The following table collects the calculated distance to the site's neighbours, gap between filled and empty levels and change in volume per atom of 10 point defects in crystals that contain oxygen. The calculations were carried out in the unnamed plane-wave code at the r2SCAN+D3(BJ)-ATM level.

| crystal | crystal structure | defect | mean distance to neighbours (Å) | gap between filled and empty levels (eV) | change in volume (%) |
|---|---|---|---|---|---|
| NbAlO4 | C2/m | Se-doped, cell of 48 atoms | 2.2789 | 2.779 | 3.015 |
| Ta2O5 | C2/c | Na-doped, cell of 28 atoms | 2.2395 | 0.880 | 3.707 |
| HfO2 | Pbca | 12.5% Zr | 2.1538 | 4.463 | 0.271 |
| LiNbO3 | R3c | Sc-doped, cell of 40 atoms | 2.1188 | 0.000 | 2.209 |
| InAgO2 | R-3m | Ga-doped, cell of 28 atoms | 2.0146 | 0.771 | -2.928 |
| LaGaO3 | R-3c | Ge-doped, cell of 30 atoms | 1.9974 | 0.000 | 1.611 |
| Al3InO6 | R3 | Ga-doped, cell of 40 atoms | 1.9897 | 4.383 | 0.636 |
| LiTaO3 | R3c | 25% Ga | 1.9729 | 0.174 | -0.545 |
| TiO2 | I4_1/amd | Ge-doped, cell of 54 atoms | 1.8937 | 2.605 | -0.390 |
| Cu2O | Pn-3m | 6.25% Be | 1.5189 | 0.000 | -2.634 |

The distance to the site's neighbours ranges from 1.5189 Å for Cu2O with 6.25% Be to 2.2789 Å for Se-doped NbAlO4. A larger distance to the site's neighbours goes, as a rule, with a larger change in volume per atom. The tendency does not hold for Ga-doped InAgO2 and Ge-doped TiO2. With a distance to the site's neighbours of 2.0146 Å, Ga-doped InAgO2 exceeds Ge-doped TiO2 (1.8937 Å), but the change in volume per atom of Ga-doped InAgO2, -2.928 %, is smaller than that of Ge-doped TiO2, -0.390 %. The distance to the site's neighbours hardly distinguishes Ga-doped InAgO2 from Ge-doped LaGaO3 (2.0146 Å against 1.9974 Å). The change in volume per atom, however, is -2.928 % for Ga-doped InAgO2 and 1.611 % for Ge-doped LaGaO3.